For 9 crystals of space group I4/mmm, the densities given here were computed at the PET-OMat-S level using UPET 0.3.1. The mean atomic mass column follows from the formula of each crystal and is included for reference.

| crystal | mean atomic mass (u) | density (g/cm³) |
|---|---|---|
| DyNi2Si2 | 67 | 7.49 |
| Nb2MoN3 | 54 | 8.24 |
| Rb | 85 | 1.57 |
| Li2PtH2 | 42 | 6.98 |
| Zr2TiN3 | 45 | 6.59 |
| TiAl2Mo | 49 | 5.27 |
| MnFeNi2 | 57 | 8.39 |
| GdTiGe | 93 | 7.13 |
| TaNiSi2 | 74 | 9.01 |

- The densities range from 1.57 g/cm³ for Rb to 9.01 g/cm³ for TaNiSi2.
- Comparing the density with the mean atomic mass across the table reveals no consistent pattern.
- Of the crystals in the table, 3 contain nickel. Their mean density is 8.30 g/cm³, while that of the rest is 5.96 g/cm³.